## Results for point defects in crystals that contain gallium: maximum gap near the Fermi level, change in volume per atom and distance to the site's neighbours

The table below lists the maximum gap near the Fermi level, change in volume per atom and distance to the site's neighbours of 11 point defects in crystals that contain gallium. All values were calculated with PBEsol in GPAW 26.7.0.

| crystal | crystal structure | defect | max. gap near the Fermi level (eV) | change in volume (%) | mean distance to neighbours (Å) |
|---|---|---|---|---|---|
| Ga2CdS4 | I-4 | 25% Si | 1.7 | 0.746 | 2.176 |
| Al2GaAs3 | P3m1 | Te-doped, cell of 24 atoms | 1.0 | 2.640 | 2.681 |
| SrLi3GaTe4 | P-43m | Hg-doped, cell of 36 atoms | 0.9 | 2.237 | 2.843 |
| LiGaSeS | Pmn2_1 | Pb-doped, cell of 32 atoms | 0.8 | 2.129 | 2.791 |
| AlGaAg2Se4 | I-4 | Zn-doped, cell of 32 atoms | 0.6 | -0.186 | 2.425 |
| GaAlAs2 | Cm | Bi-doped, −0.8% biaxial strain in the (100) plane, cell of 32 atoms | 0.5 | 0.996 | 2.619 |
| Ga3InP4 | P-43m | 12.5% Si | 0.5 | 0.991 | 2.432 |
| AlGa5As6 | P3m1 | In-doped, cell of 48 atoms | 0.4 | 0.876 | 2.579 |
| Al2Ga3In2As7 | Cm | Zn-doped, cell of 28 atoms | 0.4 | -0.468 | 2.438 |
| GaCuSe2 | I-42d | 25% As, +1.2% biaxial strain in the (001) plane | 0.2 | -0.103 | 2.385 |
| Ga5BAs6 | P3m1 | Be-doped, cell of 48 atoms | 0.2 | 0.488 | 2.196 |

In the distance to the site's neighbours column, the top value is found for Hg-doped SrLi3GaTe4 and the bottom value for Ga2CdS4 with 25% Si, 2.843 Å and 2.176 Å respectively. In most pairs of crystals, the one with the larger change in volume per atom also has the larger distance to the site's neighbours. The change in volume per atom of Ga2CdS4 with 25% Si is larger than that of Zn-doped Al2Ga3In2As7, 0.746 % compared with -0.468 %, and still its distance to the site's neighbours is smaller: 2.176 Å for Ga2CdS4 with 25% Si, 2.438 Å for Zn-doped Al2Ga3In2As7. The tendency is broken by Be-doped Ga5BAs6 and Zn-doped AlGaAg2Se4 as well. Here the larger change in volume per atom belongs to Be-doped Ga5BAs6, 0.488 % as opposed to -0.186 %, whereas the distance to the site's neighbours is smaller for Be-doped Ga5BAs6 (2.196 Å) than for Zn-doped AlGaAg2Se4 (2.425 Å).